Computed volume per atom and formation energy across crystals that contain cadmium

Here are 9 crystals that contain cadmium with their volume per atom and formation energy. Every value was computed with PBE, and the runs were done in VASP 6.6.1.

```
crystal             volume per atom (Å³)  formation energy (eV/atom)
CdP2 (P2_1/c)                       24.1                      -0.137
MgCd2O3 (Cmc2_1)                    15.3                      -1.550
Ba4CdHgSn2 (R-3m)                   38.6                      -0.585
CdCu2PbTe4 (I-42m)                  32.1                      -0.179
Lu2ScCd9 (P-3m1)                    23.1                      -0.193
Cd5SeS4 (R3m)                       26.8                      -0.626
Ho3CdNiS7 (P6_3)                    20.8                      -1.579
CdCu2 (P6_3/mmc)                    15.0                       0.009
Zn2CdO3 (I-4m2)                     13.8                      -1.269
```

The largest volume per atom belongs to Ba4CdHgSn2 and the smallest volume per atom to Zn2CdO3, with 38.6 Å³ and 13.8 Å³ respectively. Sorting by formation energy leaves the volume per atom without a clear pattern. The calculations cover every crystal listed, but they don't show whether each one can be made, and some exist only on paper so far.